## Calculated minimum direct gaps of crystals that contain nitrogen

The table gives the minimum direct gaps calculated for 10 crystals that contain nitrogen. The calculations were performed with Quantum ESPRESSO at the rVV10 level. All calculations were performed on geometries previously relaxed with PBE. The mean atomic mass is included for reference and is derived from the chemical formula rather than from the calculations.

```
crystal	mean atomic mass (u)	minimum direct gap (eV)
Ge2SiN4 (P2_1/m)	32.77	2.6
Sc4InN5 (Immm)	36.47	0.8
Sc2InN3 (Immm)	41.13	1.6
Sc2GaInN4 (Cmmm)	41.31	0.4
Si2GeN4 (Cc)	26.40	3.1
MgZrN2 (R-3m)	35.89	2.1
Sc2AlN3 (Immm)	26.49	1.7
Sc2GaN3 (Immm)	33.61	1.7
Sc7InN8 (C2/m)	33.85	0.5
Mg4ZrN4 (P-43m)	27.16	2.8
```

Crystals with a larger minimum direct gap tend to have a lower mean atomic mass. Contrary to this tendency, Ge2SiN4 has a larger minimum direct gap than Sc2AlN3 (2.6 eV against 1.7 eV), while its mean atomic mass is higher (32.77 u against 26.49 u).